### Gap between filled and empty levels and defect formation energy of point defects in crystals that contain sulfur

Values of gap between filled and empty levels and defect formation energy for 13 point defects in crystals that contain sulfur follow. They were calculated with PBE+D3(BJ) in VASP.

<table>
<tr><th>crystal</th><th>crystal structure</th><th>defect</th><th>gap between filled and empty levels (eV)</th><th>defect formation energy (eV)</th></tr>
<tr><td>HfS2</td><td>CdI2 type</td><td>Hf vacancy, cell of 26 atoms</td><td>1.090</td><td>2.190</td></tr>
<tr><td>InS</td><td>C2/m</td><td>S interstitial, +1% biaxial strain in the (001) plane, cell of 37 atoms</td><td>0.801</td><td>2.022</td></tr>
<tr><td>SnSeS</td><td>P3m1</td><td>S-on-Sn antisite, +0.8% biaxial strain in the (0001) plane, cell of 27 atoms</td><td>0.799</td><td>2.304</td></tr>
<tr><td>WMoSeS3</td><td>P3m1</td><td>Se-on-S antisite (site 3 of 3), cell of 24 atoms</td><td>0.736</td><td>0.564</td></tr>
<tr><td>HfSnSe2S2</td><td>P3m1</td><td>S interstitial, cell of 25 atoms</td><td>0.539</td><td>0.963</td></tr>
<tr><td>ZrHf2SeS5</td><td>P3m1</td><td>Zr-on-Hf antisite (next to 6 S), cell of 36 atoms</td><td>0.355</td><td>0.103</td></tr>
<tr><td>Bi4Te3S3</td><td>C2/m</td><td>S-on-Te antisite (3-fold site), cell of 30 atoms</td><td>0.347</td><td>-0.235</td></tr>
<tr><td>W2SeS3</td><td>P3m1</td><td>Se-on-W antisite (next to 6 S), cell of 24 atoms</td><td>0.174</td><td>5.902</td></tr>
<tr><td>Sb4S4I3Br</td><td>Pm</td><td>I-on-S antisite (site 3 of 4), cell of 24 atoms</td><td>0.000</td><td>1.121</td></tr>
<tr><td>Hf4TiS10</td><td>C2/m</td><td>H interstitial, cell of 31 atoms</td><td>0.000</td><td>0.270</td></tr>
<tr><td>Mo4Se3S5</td><td>Cm</td><td>Se-on-Mo antisite (site 1 of 4), cell of 24 atoms</td><td>0.000</td><td>5.776</td></tr>
<tr><td>HfSeS</td><td>P3m1</td><td>S vacancy (site 1 of 4), cell of 35 atoms</td><td>0.000</td><td>4.069</td></tr>
<tr><td>ZrHfSnS6</td><td>P3m1</td><td>Sn interstitial, cell of 37 atoms</td><td>0.000</td><td>0.863</td></tr>
</table>

Across the table, gap between filled and empty levels and defect formation energy vary without a clear relation. Each defect is neutral, and its energy assumes exchange of atoms with the pure elements.